## A table of band gap, ionisation energy and electron affinity for single layers

Here we summarize HISS calculations in the unnamed code of the band gap, ionisation energy and electron affinity for 9 single layers. Before these calculations, all structures had been relaxed with HSE06+D3.

```
crystal  band gap (eV)  ionisation energy (eV)  electron affinity (eV)
CaCl2O4          5.725                    6.37                    0.65
Ga2SnI6          3.329                    6.73                    3.40
GeSbTe3          1.394                    5.38                    3.99
Bi2Te3           1.490                    5.87                    4.38
NbBr2O           2.344                    6.75                    4.41
YSiTe3           1.925                    6.47                    4.55
ZrS3             2.425                    7.01                    4.59
SiS2             2.739                    7.42                    4.68
HfW2O8           6.209                   10.90                    4.69
```

The ionisation energy and the electron affinity tend to move in the same direction here, so crystals with a higher ionisation energy generally have a larger electron affinity. One exception is CaCl2O4, with an ionisation energy of 6.37 eV and an electron affinity of 0.65 eV, compared with GeSbTe3, with an ionisation energy of 5.38 eV and an electron affinity of 3.99 eV. Its ionisation energy is higher, but its electron affinity is smaller. The crystals CaCl2O4 and YSiTe3 have nearly the same ionisation energy, 6.37 eV and 6.47 eV, but clearly different values of electron affinity, 0.65 eV and 4.55 eV. Averaged over the 3 crystals that contain tellurium, the ionisation energy is 5.91 eV. For the rest of the table it is 7.53 eV. The ionisation energy is highest for HfW2O8, with 10.90 eV, and lowest for GeSbTe3, with 5.38 eV.